**Computed outward shift of the neighbours, maximum gap near the Fermi level and maximum shift of a host atom across oxygen vacancies**

Calculations with r2SCAN in the unnamed code give the outward shift of the neighbours, maximum gap near the Fermi level and maximum shift of a host atom of 10 oxygen vacancies, collected in the table below.

```
crystal,crystal structure,defect,mean outward shift of neighbours (Å),max. gap near the Fermi level (eV),max. shift of a host atom (Å)
Ti2AlCuO6,R3,"O vacancy (site 1 of 2), cell of 39 atoms",-0.180,1.0,0.842
WO3,P4/ncc,"O vacancy (next to 1 W), cell of 31 atoms",0.582,1.7,0.582
Sc2GaInO6,R3,"O vacancy (site 1 of 2), cell of 39 atoms",-0.058,2.7,0.545
Ti2SnPb3O9,Cm,"O vacancy (site 2 of 6), cell of 44 atoms",-0.152,2.4,0.469
Sr2HfSnO6,C2/m,"O vacancy (4-fold site), cell of 29 atoms",-0.116,3.0,0.424
Ti3GeO8,C2/m,"O vacancy (site 1 of 3), cell of 47 atoms",0.071,1.3,0.311
SnO2,P4_2/nmc,"O vacancy, cell of 23 atoms",-0.263,1.7,0.267
GeSnO4,P2/c,"O vacancy (next to 1 Ge and 2 Sn), cell of 23 atoms",-0.038,1.9,0.231
In2O3,Pbcn,"O vacancy (site 1 of 2), cell of 39 atoms",-0.027,1.2,0.180
CaSO4,Cmcm,"O vacancy (site 1 of 2), cell of 47 atoms",-0.160,6.1,0.168
```

The O vacancy in CaSO4 tops the list for maximum gap near the Fermi level with 6.1 eV, while the O vacancy in Ti2AlCuO6 comes last with 1.0 eV. Set side by side, the maximum shifts of a host atom and maximum gaps near the Fermi level in the table do not follow each other in any obvious way.